This table gives the density, Young's modulus and longitudinal speed of sound of 17 crystals of space group Pmn2_1, as obtained from PET-MAD-S 1.6 calculations carried out in UPET.

```
crystal     density (g/cm³)  Young's modulus (GPa)  longitudinal speed of sound (km/s)
GaAlN2                  4.8                    296                                8.61
IrAsS                   9.8                    232                                5.32
ZrTiSi2                 5.0                    222                                7.13
OsTeSe                 10.4                    218                                4.86
IrSbS                   9.8                    196                                4.86
Li2AlCuN2               3.9                    189                                7.55
IrBiS                  11.6                    186                                4.41
TiPdSi2                 6.1                    132                                5.78
CuAgPdSn               10.2                     67                                3.69
Mg2GaAgSe4              4.4                     47                                4.08
Ca2Cl3F                 2.7                     47                                4.56
Ag3Au3Sn2              12.5                     43                                2.90
InCd2AgS4               4.8                     38                                3.98
Ag2SiSn                 7.6                     36                                3.39
Ag3PSe4                 5.7                     36                                3.19
Ag3AsSe4                5.9                     31                                3.02
CsRbBa2I6               4.3                     15                                2.17
```

In most cases, a higher longitudinal speed of sound goes together with a higher Young's modulus. Li2AlCuN2 is an exception to this trend: its longitudinal speed of sound is higher than that of IrAsS (7.55 km/s against 5.32 km/s), yet its Young's modulus is lower (189 GPa against 232 GPa). The tendency is broken again by TiPdSi2 and OsTeSe. For TiPdSi2 we find a higher longitudinal speed of sound than for OsTeSe, namely 5.78 km/s against 4.86 km/s, and yet a Young's modulus of 132 GPa, which is lower than the 218 GPa found for OsTeSe. Of all entries, GaAlN2 shows the highest longitudinal speed of sound, at 8.61 km/s, while CsRbBa2I6 shows the lowest longitudinal speed of sound, at 2.17 km/s. If the table is split into the 7 crystals that contain silver and the others, the mean longitudinal speed of sound is 3.46 km/s for the first group and 5.53 km/s for the second. The series IrAsS 5.32 km/s, IrSbS 4.86 km/s, IrBiS 4.41 km/s differs in a single element, taken from successive rows of one group, and the longitudinal speed of sound drops steadily along it. It should be kept in mind that such calculations cannot tell whether every one of these crystals can actually be made. Some are known only on paper.